## Crystals of space group Fm-3m: degree of spin polarisation near the Fermi level and density of states near the Fermi level

Using PBEsol in FLEUR, we calculated the degree of spin polarisation near the Fermi level and density of states near the Fermi level of 10 crystals of space group Fm-3m, and the results are listed below. For mean atomic mass, the formula is all that is needed, so this column is not a calculated property.

| crystal | mean atomic mass (u) | degree of spin polarisation (%) | DOS within 0.2 eV of the Fermi level (states/eV per atom) |
|---|---|---|---|
| FeW3 | 152 | 24.05 | 0.599 |
| GaRu3 | 93 | 12.72 | 0.889 |
| CoNi6Pt | 76 | 76.85 | 1.522 |
| Fe3Sn | 72 | 33.12 | 0.846 |
| Fe3Rh | 68 | 0.37 | 0.666 |
| Ti3Sn | 66 | 28.51 | 1.022 |
| SrRu2PbO6 | 59 | 14.71 | 0.560 |
| FeCoNi6 | 58 | 75.99 | 1.182 |
| MnFeNi6 | 58 | 31.54 | 0.776 |
| Sr2VReO6 | 51 | 2.82 | 0.420 |

In most cases, the crystals with a higher degree of spin polarisation near the Fermi level also show a higher density of states near the Fermi level. Counterexample: FeW3, degree of spin polarisation near the Fermi level 24.05 %, density of states near the Fermi level 0.599 states/eV per atom, against GaRu3, degree of spin polarisation near the Fermi level 12.72 %, density of states near the Fermi level 0.889 states/eV per atom. The degree of spin polarisation near the Fermi level is higher for FeW3, the density of states near the Fermi level lower. A mean degree of spin polarisation near the Fermi level of 61.46 % applies to the 3 crystals that contain nickel, against 16.61 % for all other entries.